The table below gives calculated values of the mean nearest-neighbour distance and formation energy for 6 crystals that contain tungsten. All calculations used PET-OMat-S as implemented in UPET.

```
crystal	mean nearest-neighbour distance (Å)	formation energy (eV/atom)
Ta2WN3 (P-6)	2.079	-0.8176
Zr2HfWSi4 (Pm)	2.569	-0.6388
TiAl3Ni3W (R3m)	2.497	-0.2919
Al12W (Im-3)	2.734	-0.0901
Al2W (I4/mmm)	2.699	0.0098
MnW (P4/mmm)	2.598	0.0945
```

Of all entries, Al12W has the largest mean nearest-neighbour distance (2.734 Å) and Ta2WN3 the smallest (2.079 Å). Crystals with a higher formation energy tend to have a larger mean nearest-neighbour distance as well. For MnW and Al12W, the trend does not hold: the formation energy is 0.0945 eV/atom for MnW and -0.0901 eV/atom for Al12W, whereas the mean nearest-neighbour distance is 2.598 Å and 2.734 Å, respectively, so the mean nearest-neighbour distance of MnW is smaller.